Using VASP at the r2SCAN level, the change in volume per atom and maximum gap near the Fermi level were computed for 18 point defects in crystals that contain aluminium, and the table below reports them.

```
crystal,crystal structure,defect,change in volume (%),max. gap near the Fermi level (eV)
Li3AlGa2O6,C2/m,"Pb-doped, cell of 48 atoms",8.5,3.770
Sc4AlN5,R-3m,6.67% Si,6.4,0.344
AlGa5N6,R3,"As-doped, cell of 48 atoms",3.2,2.179
AlAgTe2,I-42d,25% Hg,3.1,0.860
Al2In2Sb3As,Pm,"Te-doped, cell of 32 atoms",2.5,0.479
AlBO3,R-3c,"Mn-doped, cell of 40 atoms",1.7,2.034
Al6As5P,Pm,"Mg-doped, cell of 24 atoms",1.4,1.647
Al4GaAs5,Cm,8.33% Cd,1.3,1.720
AlCuS2,I-42d,"Ge-doped, cell of 32 atoms",1.3,1.032
AlGaInAs3,Imm2,6.67% Se,1.2,0.827
YAlO3,R-3c,8.33% N,1.1,3.531
Al2GaIn3N6,Cm,"C-doped, cell of 24 atoms",0.8,0.845
Al3GaAs2P2,Pm,25% Si,0.2,1.016
Al3As2P,I-4m2,"Ga-doped, cell of 30 atoms",0.0,1.782
AlGaIn2As4,P-42m,"Ge-doped, cell of 32 atoms",-0.3,0.526
Al2Se3,R3,"P-doped, cell of 40 atoms",-0.8,1.778
AlGa4Sb5,Cm,"Si-doped, cell of 30 atoms",-2.0,0.774
Al2GaIn4P7,R3m,25% Zn,-3.6,0.745
```

The values for change in volume per atom and maximum gap near the Fermi level appear unrelated in this table. For the 3 entries that contain oxygen, the maximum gap near the Fermi level averages 3.112 eV, compared with 1.104 eV for all other entries. Of the crystals in the table, Pb-doped Li3AlGa2O6 has the largest maximum gap near the Fermi level, at 3.770 eV, and Sc4AlN5 with 6.67% Si the smallest maximum gap near the Fermi level, at 0.344 eV.